For each of 12 films with (110) faces that contain silicon, the surface energy, work function and mean nearest-neighbour distance given in the table were obtained from PBE calculations carried out with the unnamed plane-wave code.

| crystal | crystal structure | film | surface energy (J/m²) | work function (eV) | mean nearest-neighbour distance (Å) |
|---|---|---|---|---|---|
| Ni2Si(110) | antifluorite | 9.4 Å | 1.552 | 4.89 | 2.2792 |
| VCoSi(110) | half-Heusler | 11.5 Å | 2.688 | 4.42 | 2.2936 |
| NiSi2(110) | fluorite | 9.6 Å | 1.143 | 4.76 | 2.3232 |
| CoSi(110) | CsCl type | 9.8 Å | 0.873 | 4.83 | 2.3500 |
| VSiGe(110) | F222 | 4.1 Å | 1.498 | 4.15 | 2.4334 |
| TiVSi2Ge2(110) | F222 | 4.2 Å | 1.263 | 4.54 | 2.5285 |
| HfSi2(110) | Cmcm | 14.3 Å | 1.819 | 3.22 | 2.5376 |
| HfTiSi4(110) | F222 | 8.5 Å | 2.103 | 4.09 | 2.5395 |
| W2MoSi4Ge2(110) | Imm2 | 9.3 Å | 2.248 | 4.61 | 2.5516 |
| ZrTiSi2Ge2(110) | F222 | 11.0 Å | 1.738 | 3.90 | 2.6105 |
| BaSrSi4(110) | C222_1 | 13.3 Å | 0.794 | 3.42 | 2.6558 |
| Na2CdSi(110) | F-43m | 9.9 Å | 0.336 | 2.70 | 2.8466 |

An inverse relation between work function and mean nearest-neighbour distance is apparent. Crystals whose work function is larger generally have a smaller mean nearest-neighbour distance, though not in every case. W2MoSi4Ge2(110) and VSiGe(110) go against this tendency. W2MoSi4Ge2(110) has the larger work function of the two (4.61 eV against 4.15 eV). Yet its mean nearest-neighbour distance is larger: 2.5516 Å against 2.4334 Å. Among the crystals in the table, Na2CdSi(110) has the largest mean nearest-neighbour distance, at 2.8466 Å, and Ni2Si(110) has the smallest mean nearest-neighbour distance, at 2.2792 Å.